### Crystals that contain gallium: calculated band gaps

Listed here are 9 crystals that contain gallium together with their band gaps, as calculated in GPAW at the HSE06@PBE level. Before these calculations, the structures had been relaxed using PBE+D3(BJ). No calculation is needed for the mean atomic mass, which is determined by the formula.

| crystal | mean atomic mass (u) | band gap (eV) |
|---|---|---|
| GaIn3TeSe2S (P31m) | 91.47 | 1.0 |
| Ga6In6TeSe9S2 (P31m) | 83.74 | 1.2 |
| Al5GaTl6Se9S3 (P31m) | 93.24 | 1.2 |
| GaB3AsN3 (Pmm2) | 27.39 | 1.4 |
| GaIn3S4 (Cm) | 67.80 | 1.6 |
| Al2Ga5InSe8 (P3m1) | 71.82 | 1.6 |
| Al2GaSe2S (Cm) | 52.28 | 1.9 |
| AlGa5N6 (P-6m2) | 38.30 | 2.6 |
| Li3AlGa2S6 (C2) | 31.63 | 2.6 |

Among the 5 crystals that contain aluminium, the band gap averages 2.0 eV. Among the remaining crystals it averages 1.3 eV. The mean atomic mass and the band gap tend to move in opposite directions across the table. Al2GaSe2S does not follow this pattern: its band gap is larger than that of GaB3AsN3 (1.9 eV against 1.4 eV), yet its mean atomic mass is higher (52.28 u against 27.39 u).